The table lists the calculated band gaps of 11 crystals of space group Fm-3m that contain oxygen, obtained with HSE06 in VASP. Structural relaxation was carried out beforehand with PBEsol. The column of mean atomic mass comes from the formula, not from the calculations.

| crystal | mean atomic mass (u) | band gap (eV) |
|---|---|---|
| TiMnPb2O6 | 61 | 1.9 |
| Ba2HfTiO6 | 60 | 4.0 |
| Ba2LaAsO6 | 58 | 5.6 |
| Ba2ZrSnO6 | 58 | 5.9 |
| CsRbSb2O6 | 56 | 0.0 |
| Sr2TaGaO6 | 52 | 5.5 |
| Ca2ZrHfO6 | 45 | 5.1 |
| Sr2NbGaO6 | 43 | 4.9 |
| Ca2TiPbO6 | 43 | 3.7 |
| Sr2VGaO6 | 39 | 2.8 |
| Ca2ZrTiO6 | 32 | 4.1 |

The data show no clear connection between the mean atomic mass and the band gap. Averaged over the 3 crystals that contain barium, the band gap is 5.2 eV. The remaining crystals average 3.5 eV.